For 7 crystals that contain antimony, the density, minimum optical phonon frequency and maximum zone-centre phonon frequency without LO shift were calculated with SevenNet-l3i5 using SevenNet 0.13.0. The results are collected in the following table.

```
crystal      structure  density (g/cm³)  min. optical phonon at Γ (cm⁻¹)  max. phonon at Γ, no LO shift (cm⁻¹)
K3Sb          P6_3/mmc            2.253                               31                                   123
GaAg6Sb           Pmm2            9.210                               46                                   135
GeSb2Te2Se2       Imm2            5.771                              −98                                   182
InGeSbS4         I-4m2            4.497                             −192                                   259
AlGaInSb3         P3m1            4.947                               31                                   261
Cu3SbS4          I-42m            4.614                               60                                   306
TaSbO4            Cmmm            7.296                             −129                                   704
```

The minimum optical phonon frequency ranges from −192 cm⁻¹ for InGeSbS4 to 60 cm⁻¹ for Cu3SbS4. The minimum optical phonon frequency and the maximum zone-centre phonon frequency without LO shift do not appear to be related in any systematic way here.

By convention, imaginary phonon frequencies appear in the table below as negative values, and a structure with such a mode is not stable in this form. The calculations give no indication of whether each of these crystals can be produced. Some of them have so far been described only in theory.